The values in the table were not taken from experiment but calculated with PBE in VASP 6.6.1: they gave the volume per atom and density of 13 crystals of three elements. We obtained the mean atomic mass from the formula of each crystal, not from the calculations.

\begin{tabular}{lrrr}
\hline
crystal & volume per atom (Å³) & density (g/cm³) & mean atomic mass (u) \\
\hline
LiTaO2 (R-3m) & 9.7 & 9.4 & 55.0 \\
HfTl2F6 (Fm-3m) & 20.1 & 6.4 & 77.9 \\
BaZrO3 (P4mm) & 15.2 & 6.0 & 55.3 \\
MgSnN (P2\_1/m) & 15.5 & 5.6 & 52.3 \\
Ge2SbO3 (P4/mmm) & 15.8 & 5.5 & 52.5 \\
Sc2GaAs3 (R-3m) & 20.7 & 5.1 & 64.1 \\
KHfAs (P4/mmm) & 36.8 & 4.4 & 97.5 \\
Mg2Ti2O3 (C2) & 10.9 & 4.2 & 27.5 \\
CsB3H2 (R-3m) & 13.3 & 3.5 & 27.9 \\
LaRhS3 (cubic perovskite) & 32.8 & 3.4 & 67.6 \\
Ga2Ge2Se3 (P-62m) & 47.2 & 2.6 & 74.5 \\
Mg5ZnS6 (P31m) & 22.5 & 2.3 & 31.6 \\
KZnI3 (P6/mmm) & 73.5 & 2.2 & 97.0 \\
\hline
\end{tabular}

The table showed a tendency for the mean atomic mass to be higher in crystals whose volume per atom was larger. Comparing Mg5ZnS6 with BaZrO3 gave a counterexample. The volume per atom of Mg5ZnS6, 22.5 Å³, was larger than that of BaZrO3, 15.2 Å³, whereas its mean atomic mass, 31.6 u, was lower than the 55.3 u found for BaZrO3. We also recorded an exception for MgSnN against LiTaO2. With volume per atom values of 15.5 Å³ and 9.7 Å³, MgSnN was the one with the larger volume per atom, but its mean atomic mass (52.3 u) was lower than that of LiTaO2 (55.0 u). Taking only the 4 crystals that contain oxygen, we obtained a mean volume per atom of 12.9 Å³, compared with 31.4 Å³ for all others. Reading down the column, we found the largest volume per atom for KZnI3 (73.5 Å³) and the smallest volume per atom for LiTaO2 (9.7 Å³).